The table below lists the minimum optical phonon frequency, transverse speed of sound, volume per atom and shear modulus of 7 crystals that contain iron, all calculated with MACE-MPA-0 in MACE.

```
crystal     structure  min. optical phonon at Γ (cm⁻¹)  transverse speed of sound (km/s)  volume per atom (Å³)  shear modulus (GPa)
Fe4Co3Pt         Cmmm                              100                             2.792                 12.34                 78.1
ZnFe2B2          Cmmm                              139                             4.115                  9.12                122.5
GaFeBi2O6          R3                               83                             2.301                 12.85                 43.8
FeSeS          Pmn2_1                              132                             3.888                 14.80                 94.3
HfFeH2           Cmmm                             -277                             2.257                  8.75                 57.2
Cr3FeS8           R-3                              156                             4.066                 14.96                 71.6
FeCo2Ni4Cu       Pmm2                              142                             3.275                 11.22                 93.6
```

On the whole, the transverse speed of sound goes up as the shear modulus goes up. Expect some exceptions. For FeCo2Ni4Cu and Cr3FeS8 the rule breaks down. The shear modulus is 93.6 GPa for FeCo2Ni4Cu and 71.6 GPa for Cr3FeS8, while the transverse speed of sound is 3.275 km/s for FeCo2Ni4Cu and 4.066 km/s for Cr3FeS8, so the transverse speed of sound of FeCo2Ni4Cu is lower. The shear modulus ranges from 43.8 GPa for GaFeBi2O6 up to 122.5 GPa for ZnFe2B2. Phonon frequencies below zero in this table are imaginary frequencies. They mean the structure is not stable in this form, so do not treat it as a finished result.